# Worked example: the minimum optical phonon frequency, shear modulus and bulk modulus of crystals that contain sulfur

In this example we consider 8 crystals that contain sulfur. For each of them the minimum optical phonon frequency, shear modulus and bulk modulus were calculated at the PBE+D3(BJ) level using the unnamed plane-wave code, and the results are collected in the following table.

| crystal | structure | min. optical phonon at Γ (cm⁻¹) | shear modulus (GPa) | bulk modulus (GPa) |
|---|---|---|---|---|
| ReMo3S8 | P-6m2 | 24.0 | 42.3 | 56.4 |
| As4Te3S3 | R3m | 15.2 | 25.3 | 44.7 |
| PtSnS4 | P-3m1 | 34.0 | 29.0 | 45.0 |
| ZrPtSe2S2 | P2/m | -124.2 | 22.4 | 38.8 |
| In4Se3S | P3m1 | 18.0 | 14.5 | 27.5 |
| Hf3SeS5 | P3m1 | 21.0 | 27.9 | 38.6 |
| HfSnS4 | P-3m1 | 26.2 | 25.1 | 37.3 |
| HfSnSe2S2 | P2/m | 36.6 | 19.2 | 34.8 |

When we compare shear modulus and bulk modulus, we find that the two tend to rise together: a higher shear modulus mostly goes with a higher bulk modulus. The tendency does not hold for every pair. Compare Hf3SeS5 and As4Te3S3: Hf3SeS5 has the higher shear modulus (27.9 GPa against 25.3 GPa), while its bulk modulus is lower (38.6 GPa against 44.7 GPa).

In the table of phonon frequencies, a negative value should be read as an imaginary frequency. Such a frequency indicates that the structure is not stable in this form.